Calculated change in volume per atom, distance to the site's neighbours and substitution energy of point defects in crystals that contain niobium

This table reports calculated change in volume per atom, distance to the site's neighbours and substitution energy for 6 point defects in crystals that contain niobium. The calculations were made with r2SCAN in the unnamed code.

| crystal | crystal structure | defect | change in volume (%) | mean distance to neighbours (Å) | substitution energy (eV) |
|---|---|---|---|---|---|
| NbMoN2 | P-6m2 | W-doped, cell of 32 atoms | −0.444 | 2.18 | 1.9 |
| NbAl3 | I4/mmm | Ni-doped, cell of 36 atoms | −0.519 | 2.78 | 1.3 |
| TaNbO5 | P2/m | Hf-doped, cell of 28 atoms | 1.349 | 2.07 | 0.7 |
| Nb | bcc | Hf-doped, cell of 32 atoms | 0.643 | 2.93 | 0.2 |
| NbWCN | Pmm2 | Zr-doped, −4.5% biaxial strain in the (010) plane, cell of 32 atoms | 1.117 | 2.22 | −0.6 |
| NbCrN | P4/nmm | Ti-doped, cell of 24 atoms | 1.392 | 2.13 | −0.8 |

- W-doped NbMoN2 has the highest substitution energy in the table, at 1.9 eV, while Ti-doped NbCrN has the lowest, at −0.8 eV.
- Crystals with a larger change in volume per atom mostly have a lower substitution energy.
- W-doped NbMoN2 does not fit this tendency: its change in volume per atom is larger than that of Ni-doped NbAl3 (−0.444 % against −0.519 %), yet its substitution energy is higher (1.9 eV against 1.3 eV).

I treat the defects as neutral and give their energies for exchange of atoms with the pure elements.